Crystals of space group Cm and their band gap and effective hole mass

For 13 crystals of space group Cm, this entry gives band gap and effective hole mass as obtained from r2SCAN calculations in VASP.

```
crystal        band gap (eV)  hole mass (mₑ)
Si5Ge3Sn2              0.299            0.15
Si13Ge                 0.765            0.21
Cd4Te2SeS              0.901            0.29
Be5HgTe6               1.897            0.30
Cd3Se2S                1.163            0.33
Al4AsP3                1.797            0.34
AlInP2                 1.927            0.37
GeSnC2                 2.171            0.37
Cd2Pb3Te3Se2           1.212            0.64
Si7SnC8                1.969            0.68
Mg2Zn5CdO8             1.327            0.89
Ba4Y2ScSbSe10          1.377            2.40
Al3GaO6                4.524            3.94
```

The band gap and the effective hole mass mostly rise together in this table. Against the trend, GeSnC2 combines a larger band gap than Ba4Y2ScSbSe10 (2.171 eV versus 1.377 eV) with a smaller effective hole mass (0.37 mₑ versus 2.40 mₑ). In the comparison of Be5HgTe6 with Cd2Pb3Te3Se2, too, the tendency does not hold. With 1.897 eV, Be5HgTe6 has the larger band gap of the two (Cd2Pb3Te3Se2: 1.212 eV), yet its effective hole mass of 0.30 mₑ is smaller than the 0.64 mₑ found for Cd2Pb3Te3Se2. The band gap ranges from 0.299 eV for Si5Ge3Sn2 to 4.524 eV for Al3GaO6.